The table lists the minimum direct gaps of 7 crystals that contain lead, calculated with LAK in VASP 6.6.1. Before the calculations, the structures were relaxed using PBEsol. The column of mean atomic mass is derived from the formula of each crystal rather than calculated.

\begin{tabular}{lrrr}
\hline
crystal & structure & mean atomic mass (u) & minimum direct gap (eV) \\
\hline
BaZrHfPbO6 & Pmmm & 71.02 & 4.412 \\
PbAs2O6 & P-31m & 50.34 & 3.380 \\
ZrHfPb2O6 & P4/mmm & 78.01 & 3.119 \\
Rb2PbO3 & Cmcm & 71.02 & 1.836 \\
Pb2TeS5 & C2/c & 87.79 & 1.139 \\
Pb3Te2Se & I4/mmm & 159.30 & 0.836 \\
Zr2Pb3Se7 & I4/mmm & 113.07 & 0.824 \\
\hline
\end{tabular}

The minimum direct gap is largest for BaZrHfPbO6 (4.412 eV) and smallest for Zr2Pb3Se7 (0.824 eV). The minimum direct gap and the mean atomic mass tend to change in opposite directions: crystals with a larger minimum direct gap mostly have a lower mean atomic mass. The trend is broken by BaZrHfPbO6 and PbAs2O6. With 4.412 eV, BaZrHfPbO6 has a larger minimum direct gap than PbAs2O6 with 3.380 eV, but the mean atomic mass of BaZrHfPbO6 (71.02 u) is higher than that of PbAs2O6 (50.34 u). Pb3Te2Se and Zr2Pb3Se7 differ little in minimum direct gap (0.836 eV against 0.824 eV) but clearly in mean atomic mass (159.30 u against 113.07 u).